**Mean nearest-neighbour distance, electron affinity and band gap of films that contain barium**

This exercise uses 12 films that contain barium. Their mean nearest-neighbour distance, electron affinity and band gap come from calculations with HSE06 in the unnamed plane-wave code.

```json
[
  {"crystal": "BaNiF6(11-20)", "crystal structure": "R-3m", "film": "3.7 Å", "mean nearest-neighbour distance (Å)": 1.891, "electron affinity (eV)": 5.98, "band gap (eV)": 4.245},
  {"crystal": "BaTiS4(001)", "crystal structure": "C2/c", "film": "11.1 Å", "mean nearest-neighbour distance (Å)": 2.308, "electron affinity (eV)": 3.53, "band gap (eV)": 2.265},
  {"crystal": "Ba2CuP2O8(001)", "crystal structure": "C2/m", "film": "19.8 Å", "mean nearest-neighbour distance (Å)": 1.733, "electron affinity (eV)": 3.08, "band gap (eV)": 3.593},
  {"crystal": "Ba2MgAs2(100)", "crystal structure": "Cmc2_1", "film": "9.1 Å", "mean nearest-neighbour distance (Å)": 2.850, "electron affinity (eV)": 2.49, "band gap (eV)": 1.028},
  {"crystal": "BaMg2As2(11-20)", "crystal structure": "P-3m1", "film": "13.4 Å", "mean nearest-neighbour distance (Å)": 2.777, "electron affinity (eV)": 2.47, "band gap (eV)": 1.932},
  {"crystal": "BaAgSeF(100)", "crystal structure": "P4/nmm", "film": "6.5 Å", "mean nearest-neighbour distance (Å)": 2.582, "electron affinity (eV)": 2.20, "band gap (eV)": 1.809},
  {"crystal": "BaAgP(11-20)", "crystal structure": "P6_3/mmc", "film": "4.4 Å", "mean nearest-neighbour distance (Å)": 2.710, "electron affinity (eV)": 2.12, "band gap (eV)": 1.159},
  {"crystal": "Ba2ZnAsN(010)", "crystal structure": "P2_1/m", "film": "4.1 Å", "mean nearest-neighbour distance (Å)": 2.182, "electron affinity (eV)": 1.25, "band gap (eV)": 1.341},
  {"crystal": "Ba4P2O(110)", "crystal structure": "Cmce", "film": "13.0 Å", "mean nearest-neighbour distance (Å)": 2.810, "electron affinity (eV)": 1.24, "band gap (eV)": 1.397},
  {"crystal": "Ba2Cu2O3(100)", "crystal structure": "C2/m", "film": "19.4 Å", "mean nearest-neighbour distance (Å)": 1.987, "electron affinity (eV)": 1.17, "band gap (eV)": 3.216},
  {"crystal": "Ba3Lu2O6(101)", "crystal structure": "I4/mmm", "film": "8.4 Å", "mean nearest-neighbour distance (Å)": 2.245, "electron affinity (eV)": 1.14, "band gap (eV)": 3.825},
  {"crystal": "Ba2ZrO4(100)", "crystal structure": "I4/mmm", "film": "6.3 Å", "mean nearest-neighbour distance (Å)": 2.228, "electron affinity (eV)": 1.08, "band gap (eV)": 3.306}
]
```

The band gap ranges from 1.028 eV for Ba2MgAs2(100) to 4.245 eV for BaNiF6(11-20). Sort the crystals by mean nearest-neighbour distance. The band gap then mostly falls. So a larger mean nearest-neighbour distance tends to mean a smaller band gap.

BaTiS4(001) has a larger mean nearest-neighbour distance than Ba2ZnAsN(010) (2.308 Å against 2.182 Å). Yet its band gap is larger: 2.265 eV against 1.341 eV. On average, the band gap is 1.434 eV for the crystals that contain arsenic, of which there are 3. It is 2.757 eV for the rest.